# Calculated minimum direct gaps of crystals of three elements

The table lists the minimum direct gaps of 8 crystals of three elements, calculated with HSEsol in VASP. Before these calculations, the geometries were relaxed with PBE. Unlike the other columns, the mean atomic mass comes from the formula, not from the calculations.

```
crystal   structure  mean atomic mass (u)  minimum direct gap (eV)
GaInAs2         R3m                    84                    0.154
GaInAs2       P-4m2                    84                    0.279
Zr3TiSe8       Amm2                    79                    1.436
NaLaO2     I4_1/amd                    48                    4.448
HfSiO4        F-43m                    45                    6.411
HfSi2O6        C222                    37                    6.819
YScO3          P3m1                    36                    5.552
Sc2CS          P3m1                    33                    2.119
```

- The smallest minimum direct gap, 0.154 eV, belongs to GaInAs2 (R3m), and the largest, 6.819 eV, to HfSi2O6.
- Crystals with a higher mean atomic mass tend to have a smaller minimum direct gap.
- HfSiO4 is an exception: its mean atomic mass is higher than that of Sc2CS (45 u against 33 u), yet its minimum direct gap is larger (6.411 eV against 2.119 eV).
- The 4 crystals that contain oxygen have a mean minimum direct gap of 5.808 eV, the others one of 0.997 eV.